Films that contain oxygen: calculated band gap and surface energy

Here are the band gap and surface energy I got for 10 films that contain oxygen. All values were calculated in the unnamed code with PBE.

```
crystal         crystal structure    film  band gap (eV)  surface energy (J/m²)
IrWO5(110)                   Amm2   4.1 Å            0.0                   0.77
SrNb2PbO6(100)              I-42m   5.7 Å            0.0                   0.81
ZrTi2O(100)                  Cmmm   9.3 Å            0.0                   1.76
Sr2HfRuO6(100)               I4/m   5.7 Å            0.2                   1.08
Sr2NiWO6(100)                I4/m   5.6 Å            0.7                   0.79
ZrSO(100)                  P4/nmm  19.9 Å            1.1                   0.71
SrCeO3(11-20)                P3m1   5.8 Å            1.9                   0.82
Ta2O5(100)                   Cmmm   9.7 Å            2.3                   0.70
MgSiO3(001)                  C2/m  16.7 Å            2.7                   1.44
ZrO2(100)                P4_2/nmc   9.1 Å            2.9                   1.33
```

Plotting the surface energy against the band gap for these crystals gave no clear pattern.